### Computed band gaps for crystals that contain tin

We calculated the band gaps of 6 crystals that contain tin. The calculations used revPBE+D3(BJ) and were run in VASP 6.6.1. The structures used here were relaxed with PBE before these calculations were made. The mean atomic mass is not a result of the calculations. It follows from the formula.

```json
[
  {"crystal": "SnO2", "structure": "Pbcn", "mean atomic mass (u)": 50.2, "band gap (eV)": 1.09},
  {"crystal": "Ge3Sn", "structure": "R3m", "mean atomic mass (u)": 84.1, "band gap (eV)": 0.00},
  {"crystal": "GeSn5N8", "structure": "Pm", "mean atomic mass (u)": 55.6, "band gap (eV)": 0.18},
  {"crystal": "Cu2AgAuSn2", "structure": "I4mm", "mean atomic mass (u)": 111.6, "band gap (eV)": 0.00},
  {"crystal": "SnO2", "structure": "rutile", "mean atomic mass (u)": 50.2, "band gap (eV)": 0.70},
  {"crystal": "LuGaSn", "structure": "Imma", "mean atomic mass (u)": 121.1, "band gap (eV)": 0.00}
]
```

The band gap and the mean atomic mass tend to move in opposite directions. A larger band gap usually comes with a lower mean atomic mass.